# Calculated band gaps of crystals of space group P1

Below are the band gaps of 13 crystals of space group P1, obtained from PBEsol calculations in SIESTA 5.4.2. The calculations rest on structures relaxed earlier with PBE. Unlike the other columns, the mean atomic mass comes from the formula, not from the calculations.

| crystal | mean atomic mass (u) | band gap (eV) |
|---|---|---|
| Fe4NiPd3Pt4 | 115.1 | 0.000 |
| Pd4As3PBr4 | 83.4 | 0.000 |
| Nb8As7P | 81.2 | 0.000 |
| Nb8As5P3 | 75.7 | 0.000 |
| SiGe3Sn4N8 | 52.1 | 1.117 |
| AlIn5WO12 | 51.4 | 1.895 |
| Zr2N2O | 45.3 | 1.836 |
| Cs4Na3LiSi2O8 | 44.0 | 3.170 |
| Al3In5O12 | 42.4 | 1.612 |
| Zn4SiGe3N8 | 38.7 | 1.903 |
| Al4Ga4SiGe3O20 | 29.8 | 2.949 |
| Al2Ga2SiGeO10 | 28.4 | 3.200 |
| Al4Ga4Si3GeO20 | 27.0 | 3.406 |

Ordered by band gap, the crystals fall roughly into the reverse order of mean atomic mass. One departure from this trend concerns AlIn5WO12 and Al3In5O12. Although the band gap of AlIn5WO12 is larger (1.895 eV versus 1.612 eV), its mean atomic mass is higher (51.4 u versus 42.4 u). Splitting the table into the 3 crystals that contain phosphorus and the rest gives a mean band gap of 0.000 eV for the first group and 2.109 eV for the second.

PBEsol usually gives band gaps below the measured values.